On the densities of states near the Fermi level of crystals that contain copper

What follows is a table of 6 crystals that contain copper together with their densities of states near the Fermi level. The values are not measured but calculated, using vdW-DF2 as implemented in SIESTA. The crystal structures used here had been relaxed beforehand with PBE. The mean atomic mass is listed alongside the calculated values, although it follows simply from the composition given by the formula.

| crystal | DOS within 0.2 eV of the Fermi level (states/eV per atom) | mean atomic mass (u) |
|---|---|---|
| MgCu3O4 (P-43m) | 1.1 | 35 |
| Sr2CuWS6 (Fm-3m) | 0.5 | 61 |
| In4CuAg (I422) | 0.4 | 105 |
| Cu6PbSb (P4/mmm) | 0.3 | 89 |
| Be4AlCu (F-43m) | 0.1 | 21 |
| Mg2CuAgAs2 (P-4m2) | 0.1 | 62 |

As far as this set of crystals is concerned, the mean atomic mass gives no clear indication of the density of states near the Fermi level.